**Computed distance to the site's neighbours and change in volume per atom for point defects in crystals that contain sulfur**

For 11 point defects in crystals that contain sulfur, the distance to the site's neighbours and change in volume per atom were calculated with LDA using CP2K and are given below.

```
crystal    crystal structure                                                              defect  mean distance to neighbours (Å)  change in volume (%)
TiS2                I4_1/amd                                          Bi-doped, cell of 24 atoms                             2.68                   6.7
Zn2GaCuS4              I-42m                                                            12.5% Br                             2.57                   5.2
GeSb2Te3S                R3m                                           I-doped, cell of 28 atoms                             3.09                   3.4
GeSeS                  P-3m1                                                            12.5% In                             2.64                   1.6
NiS                NiAs type                   16.7% P, −1.5% biaxial strain in the (0001) plane                             2.23                   0.7
TiMoSeS3                P3m1                                          As-doped, cell of 24 atoms                             2.58                   0.2
ZrTiSe2S2               P3m1  Cl-doped, −3% biaxial strain in the (0001) plane, cell of 24 atoms                             2.58                   0.0
Te4S5                     P1                                                            6.25% Sb                             2.54                  -0.5
CdHgTeS                 P3m1                   11.1% V, +0.8% biaxial strain in the (0001) plane                             2.51                  -0.6
ZnCu2GeS4             Pmn2_1                                          Si-doped, cell of 32 atoms                             2.14                  -0.8
Mo2Se3S                 P3m1                                           N-doped, cell of 24 atoms                             1.99                  -1.2
```

Crystals with a larger distance to the site's neighbours mostly have a larger change in volume per atom as well. GeSeS with 12.5% In and Zn2GaCuS4 with 12.5% Br run against this tendency. The distance to the site's neighbours is 2.64 Å for GeSeS with 12.5% In and 2.57 Å for Zn2GaCuS4 with 12.5% Br, but the change in volume per atom of GeSeS with 12.5% In, 1.6 %, is smaller than that of Zn2GaCuS4 with 12.5% Br, 5.2 %. The same holds for Cl-doped ZrTiSe2S2 relative to NiS with 16.7% P: the distance to the site's neighbours is larger for Cl-doped ZrTiSe2S2 (2.58 Å vs. 2.23 Å), whereas the change in volume per atom is smaller (0.0 % vs. 0.7 %). The change in volume per atom ranges from -1.2 % for N-doped Mo2Se3S to 6.7 % for Bi-doped TiS2.